For 6 crystals of space group P-4m2, the table gives the Young's modulus, lattice parameter c and minimum direct gap as calculated in VASP 6.6.1 at the r2SCAN+rVV10 level.

```
crystal,Young's modulus (GPa),c (Å),minimum direct gap (eV)
Cd2SeS,42,5.9841,1.2
TiSiC2,188,4.6130,0.8
SiGeSn2,97,6.0496,0.3
Mg2SeS,51,5.7727,3.4
Si3Ge,160,5.4848,0.8
InAlSb2,68,6.3453,1.0
```

Of all entries, TiSiC2 has the highest Young's modulus (188 GPa) and Cd2SeS the lowest Young's modulus (42 GPa). Compared pair by pair, the crystal whose minimum direct gap is larger usually has the lower Young's modulus. TiSiC2 and SiGeSn2 go against this tendency. TiSiC2 has the larger minimum direct gap (0.8 eV against 0.3 eV), yet its Young's modulus is higher: 188 GPa against 97 GPa. Averaged over the 3 crystals that contain silicon, the Young's modulus is 148 GPa. For the rest it is 54 GPa.